Listed below are the volume per atom, basal-plane Drude plasma energy and maximum atomic spin moment of 7 crystals that contain manganese. The values were calculated with VASP 6.6.1 at the PBEsol level.

| crystal | structure | volume per atom (Å³) | basal-plane Drude plasma energy (eV) | max. spin moment of an atom (μB) |
|---|---|---|---|---|
| MnS | rock salt | 15.16 | 6.356 | 3.830 |
| MnAu2 | I4/mmm | 15.99 | 6.561 | 3.782 |
| Mn2NiPd | I4/mmm | 13.21 | 5.213 | 3.668 |
| MnCoPdPt | P4mm | 13.52 | 5.993 | 3.634 |
| MnCoNiPd | P4mm | 12.26 | 5.527 | 3.474 |
| MnNiPt | P3m1 | 13.09 | 5.965 | 3.364 |
| MnCo3 | P4/mmm | 10.97 | 4.607 | 2.928 |

- In most cases, the volume per atom is larger where the basal-plane Drude plasma energy is higher.
- An exception is provided by MnCoNiPd and Mn2NiPd: MnCoNiPd has the higher basal-plane Drude plasma energy (5.527 eV against 5.213 eV), yet its volume per atom is smaller (12.26 Å³ against 13.21 Å³).
- Averaged over the 3 crystals that contain cobalt, the basal-plane Drude plasma energy amounts to 5.376 eV. The average over the rest of the table is 6.024 eV.
- The highest basal-plane Drude plasma energy is found for MnAu2 (6.561 eV), the lowest for MnCo3 (4.607 eV).